**Films that contain oxygen and their calculated surface energy and mean nearest-neighbour distance**

This entry collects the surface energy and mean nearest-neighbour distance of 11 films that contain oxygen. The values are results of PBEsol calculations performed with VASP.

| crystal | crystal structure | film | surface energy (J/m²) | mean nearest-neighbour distance (Å) |
|---|---|---|---|---|
| Li2ZnGeO4(010) | C2/m | 5.8 Å | 1.20 | 1.874 |
| CaTiO3(001) | Pnma | 5.3 Å | 0.99 | 1.933 |
| ZrZnO3(11-20) | R3c | 5.3 Å | 1.28 | 1.951 |
| LiCoO2(11-20) | P6_3mc | 5.6 Å | 2.15 | 1.848 |
| KScO2(11-20) | R-3m | 9.6 Å | 1.03 | 2.182 |
| ScIn2Cu3O6(010) | C2/m | 14.8 Å | 0.96 | 1.895 |
| V2CO(11-20) | R-3m | 7.3 Å | 2.65 | 1.965 |
| ZnCuO2(110) | Pmma | 7.8 Å | 0.11 | 1.911 |
| NaClO4(001) | Cmcm | 10.7 Å | 0.11 | 1.608 |
| Ga2O3(10-11) | R-3c | 4.1 Å | 1.43 | 1.806 |
| ZnO(100) | P4_2/mnm | 5.5 Å | 0.62 | 1.867 |

Comparison of the surface energy with the mean nearest-neighbour distance reveals no consistent tendency in either direction. Of the crystals in the table, KScO2(11-20) has the largest mean nearest-neighbour distance, at 2.182 Å, and NaClO4(001) the smallest, at 1.608 Å.